Crystals of space group R-3m that contain cobalt: degrees of spin polarisation near the Fermi level

The values of degrees of spin polarisation near the Fermi level in the table come from PW91 calculations in FLEUR MaX-R8.1 on 6 crystals of space group R-3m that contain cobalt. A relaxation with PBEsol precedes these calculations and fixes the structures. The column for mean atomic mass follows directly from each formula and involves no calculation of the crystal.

\begin{tabular}{lrr}
\hline
crystal & degree of spin polarisation (\%) & mean atomic mass (u) \\
\hline
Fe2CoNi & 41.1 & 57.3 \\
FeCo & 32.5 & 57.4 \\
FeCo2Ni4 & 66.8 & 58.4 \\
CoCu5 & 66.2 & 62.8 \\
Co3Pd & 71.2 & 70.8 \\
FeCo2Au4 & 72.0 & 137.4 \\
\hline
\end{tabular}

Of all entries, FeCo2Au4 has the highest degree of spin polarisation near the Fermi level, at 72.0 %, and FeCo has the lowest, at 32.5 %. A higher mean atomic mass tends to go with a higher degree of spin polarisation near the Fermi level in this set. FeCo and Fe2CoNi run against this tendency: FeCo has the higher mean atomic mass of the two (57.4 u against 57.3 u), yet its degree of spin polarisation near the Fermi level, 32.5 %, is lower than that of Fe2CoNi, 41.1 %. The mean atomic mass barely separates FeCo (57.4 u) from FeCo2Ni4 (58.4 u), yet their degree of spin polarisation near the Fermi level differs clearly, at 32.5 % and 66.8 %.